# Table of band gap and refractive index for crystals that contain boron

Using Quantum ESPRESSO with PBEsol, I obtained band gap and refractive index for 12 crystals that contain boron. These are listed in the table. The mean atomic mass is given by the formula and was not part of the calculations. Whether every crystal listed here can actually be made is not settled by calculations of this kind. Some are known only on paper.

<table>
<tr><th>crystal</th><th>mean atomic mass (u)</th><th>band gap (eV)</th><th>long-wavelength refractive index</th></tr>
<tr><td>NaBH4 (F-43m)</td><td>6.31</td><td>6.258</td><td>1.6</td></tr>
<tr><td>B2O3 (P3_121)</td><td>13.92</td><td>6.402</td><td>1.7</td></tr>
<tr><td>CsKB6H6 (F-43m)</td><td>17.35</td><td>4.524</td><td>1.7</td></tr>
<tr><td>Sr2BN2Cl (R-3m)</td><td>41.59</td><td>2.424</td><td>1.9</td></tr>
<tr><td>Na3BS3 (C2/c)</td><td>25.14</td><td>2.471</td><td>2.0</td></tr>
<tr><td>AlB3N4 (P-43m)</td><td>14.43</td><td>3.437</td><td>2.2</td></tr>
<tr><td>Al6GaBN8 (Pm)</td><td>22.16</td><td>3.722</td><td>2.2</td></tr>
<tr><td>Al3BN4 (P-43m)</td><td>18.47</td><td>3.240</td><td>2.2</td></tr>
<tr><td>GaBN2 (R3m)</td><td>27.14</td><td>2.768</td><td>2.3</td></tr>
<tr><td>B6PN5 (R3)</td><td>13.82</td><td>3.489</td><td>2.4</td></tr>
<tr><td>BSb (wurtzite)</td><td>66.28</td><td>0.729</td><td>3.3</td></tr>
<tr><td>AlBPN (I2_12_12_1)</td><td>20.69</td><td>0.587</td><td>3.3</td></tr>
</table>

The band gap and the refractive index tend to move in opposite directions: a larger band gap usually comes with a lower refractive index. This does not hold for B6PN5 and Sr2BN2Cl. Although B6PN5 has the larger band gap (3.489 eV against 2.424 eV), its refractive index of 2.4 is higher than that of Sr2BN2Cl, 1.9.